**Computed volume per atom and band gap for crystals that contain boron**

This table brings together 8 crystals that contain boron and their volume per atom and band gap. The numbers come from r2SCAN calculations run in VASP 6.6.1. The mean atomic mass is included for reference and follows from the formula alone.

<table>
<tr><th>crystal</th><th>structure</th><th>mean atomic mass (u)</th><th>volume per atom (Å³)</th><th>band gap (eV)</th></tr>
<tr><td>BN</td><td>Cmm2</td><td>12.4</td><td>5.88</td><td>4.8</td></tr>
<tr><td>BN</td><td>R-3m</td><td>12.4</td><td>7.48</td><td>0.0</td></tr>
<tr><td>BN</td><td>R3m</td><td>12.4</td><td>9.25</td><td>4.8</td></tr>
<tr><td>BN</td><td>Fmm2</td><td>12.4</td><td>9.48</td><td>4.4</td></tr>
<tr><td>B5H9</td><td>I4mm</td><td>4.5</td><td>9.96</td><td>6.1</td></tr>
<tr><td>ZrB</td><td>rock salt</td><td>51.0</td><td>14.82</td><td>0.0</td></tr>
<tr><td>B2BiAs</td><td>R3m</td><td>76.4</td><td>17.06</td><td>0.5</td></tr>
<tr><td>BAs</td><td>P-6m2</td><td>42.9</td><td>19.64</td><td>0.8</td></tr>
</table>

If you sort the crystals by band gap, the mean atomic mass generally falls as you go, if not at every single step. Not all crystals follow this pattern. The band gap is larger for BAs (0.8 eV) than for BN (R-3m) (0.0 eV), whereas the mean atomic mass of BAs (42.9 u) is higher than that of BN (R-3m) (12.4 u).